Listed below are 17 point defects in crystals that contain silicon with their distance to the site's neighbours, density of states near the Fermi level and change in volume per atom, calculated in VASP at the r2SCAN level.

| crystal | crystal structure | defect | mean distance to neighbours (Å) | DOS within 0.4 eV of the Fermi level (states/eV per atom) | change in volume (%) |
|---|---|---|---|---|---|
| BaPtSi3 | I4mm | K-doped, cell of 25 atoms | 3.345 | 0.314 | -1.083 |
| NbSi2 | P6_422 | 5.56% As | 2.883 | 0.301 | 0.561 |
| Zr2TiPdSi4 | Pm | 12.5% Ge | 2.859 | 0.412 | 0.999 |
| TiSiGe | Imm2 | 20% Al | 2.774 | 0.508 | 0.199 |
| Ta2Si | I4/mcm | 12.5% Sn | 2.726 | 0.561 | 2.627 |
| PdPtSi2 | P2_1/m | 6.25% Ge | 2.656 | 0.244 | 0.588 |
| W3MoSi8 | Cmmm | 12.5% Ge | 2.655 | 0.113 | 1.512 |
| WSi2 | I4/mmm | Ir-doped, cell of 27 atoms | 2.629 | 0.319 | 1.496 |
| CaSi2 | R-3m | In-doped, cell of 24 atoms | 2.541 | 0.130 | 3.092 |
| NiSi | P2_13 | 6.25% Al | 2.525 | 0.386 | 2.513 |
| Si3Sn | C2/m | 12.5% Ga | 2.466 | 0.115 | -1.766 |
| Co3Si | P6_3/mmc | Ni-doped, cell of 24 atoms | 2.437 | 1.078 | 0.171 |
| Si3C | P3m1 | 25% P | 2.373 | 0.148 | 9.012 |
| CoNiSi4 | Pmmn | Fe-doped, cell of 24 atoms | 2.291 | 0.220 | 0.207 |
| SiC | Pm | N-doped, cell of 24 atoms | 2.272 | 0.033 | 3.070 |
| MoSiC2 | P-4m2 | 12.5% B | 2.088 | 0.533 | 1.540 |
| NbSiC2 | P3m1 | 25% N | 2.038 | 0.348 | -2.568 |

Ordering the crystals by distance to the site's neighbours gives no recognisable order in the density of states near the Fermi level. The mean distance to the site's neighbours is 2.193 Å among the 4 crystals that contain carbon and 2.676 Å among the others.